Band gaps of selected crystals of space group C2 that contain tin

Calculation setup: HSE06, code unnamed. The table gives band gaps for 6 crystals of space group C2 that contain tin. The structures had been relaxed with r2SCAN beforehand. Note on the mass column: it is determined by the formula and involves no calculation.

```
crystal,mean atomic mass (u),band gap (eV)
Ga4Co6GeSn3,75.80,0.0
Ga4Co6Ge3Sn,69.22,0.0
AuSnAs,130.20,0.2
Sn4Se7S,88.31,2.3
Sn2Se3S,84.40,2.3
Sn2SeS3,68.76,2.7
```

- The mean atomic mass of Ga4Co6Ge3Sn (69.22 u) is close to that of Sn2SeS3 (68.76 u). Their band gap values, 0.0 eV and 2.7 eV, are not.
- In this set, band gap does not follow mean atomic mass in any clear way.
- Mean band gap: 2.4 eV for the 3 crystals that contain sulfur, 0.1 eV for the remaining ones.